### Crystals that contain silicon: density, bulk modulus, Poisson's ratio and shear modulus

Listed here are 7 crystals that contain silicon together with their density, bulk modulus, Poisson's ratio and shear modulus. The values come from MACE-MPA-0 calculations run in MACE 0.3.16.

```
crystal       structure  density (g/cm³)  bulk modulus (GPa)  Poisson's ratio  shear modulus (GPa)
WSi3O8               C2            3.144                  14             0.13                   14
Zr3MoSi2           Fmm2            6.608                 137             0.26                   77
LaY2ScSi4O14         C2            3.942                 128             0.33                   49
Cr2AlSi        P6_3/mmc            5.315                 126             0.34                   46
V2CoNiSi8          C2/m            4.380                 112             0.27                   60
NiPtIr2Si4           Pm           11.007                 185             0.30                   88
ZrSiSn2O8          C2/m            5.836                 190             0.28                   99
```

As a rule, the density is higher where the bulk modulus is higher, though the trend is not strict. For LaY2ScSi4O14 and Cr2AlSi, the relation is reversed. The bulk modulus of LaY2ScSi4O14 is higher (128 GPa against 126 GPa), but its density is lower (3.942 g/cm³ against 5.315 g/cm³). The density is highest for NiPtIr2Si4 and lowest for WSi3O8, with values of 11.007 g/cm³ and 3.144 g/cm³. The mean density is 4.307 g/cm³ among the 3 crystals that contain oxygen and 6.827 g/cm³ among those that do not.

These results say nothing about whether each crystal can actually be made. Some are known only from calculations.